Point defects in crystals that contain nickel compared by maximum atomic spin moment and density of states near the Fermi level

Below you will find 17 point defects in crystals that contain nickel, each with its maximum atomic spin moment and density of states near the Fermi level. These numbers were calculated, not measured: the method is LDA, and the program is SIESTA 5.4.2. Before these calculations, the crystal structures had been relaxed with a different method, PBEsol.

| crystal | crystal structure | defect | max. spin moment of an atom (μB) | DOS within 0.4 eV of the Fermi level (states/eV per atom) |
|---|---|---|---|---|
| Fe3Co4Ni5 | Pmm2 | 25% Au | 2.781 | 0.90 |
| CoNiO2 | R-3m | Fe-doped, cell of 28 atoms | 1.257 | 0.76 |
| CoNiO3 | R-3 | Ni-on-Co antisite, cell of 40 atoms | 0.692 | 0.64 |
| Fe3Ni2 | P4/mmm | 16.7% Co | 2.408 | 1.04 |
| MnNiSb | half-Heusler | Sb interstitial, cell of 25 atoms | 3.752 | 0.50 |
| Cr2NiO4 | spinel | Cu-doped, cell of 28 atoms | 2.564 | 0.54 |
| NiPd | R-3m | 6.25% In | 0.746 | 1.47 |
| ZrNi2 | cubic Laves | 25% Fe | 0.783 | 1.14 |
| Fe4CoNi3 | Cmmm | 16.7% Pt | 2.499 | 1.11 |
| MnNiP | P-62m | 16.7% Cu | 2.126 | 0.70 |
| ZnNi | P4/mmm | 25% Fe | 1.923 | 0.75 |
| MnNi2Sb | Heusler | Pd-doped, cell of 32 atoms | 3.422 | 0.59 |
| FeNi5Pt2 | P4/mmm | 20% Pd | 2.809 | 1.29 |
| CaNi4O8 | R-3m | Co-doped, cell of 26 atoms | 1.084 | 0.61 |
| CoNiPd | P3m1 | 25% Mn | 3.155 | 1.21 |
| FeNiB2 | I-4m2 | 25% Cu | 0.501 | 0.55 |
| Fe3Ni4Pd3Pt2 | P2/m | 25% Cu | 3.130 | 0.96 |

In this table, the maximum atomic spin moment and the density of states near the Fermi level are not related in any clear way. The maximum atomic spin moment is almost equal for Fe3Co4Ni5 with 25% Au (2.781 μB) and FeNi5Pt2 with 20% Pd (2.809 μB). Their density of states near the Fermi level, however, differs clearly, with 0.90 states/eV per atom for Fe3Co4Ni5 with 25% Au and 1.29 states/eV per atom for FeNi5Pt2 with 20% Pd. Averaged over the 3 crystals that contain manganese, the maximum atomic spin moment is 3.100 μB. Over all the others, it is 1.881 μB.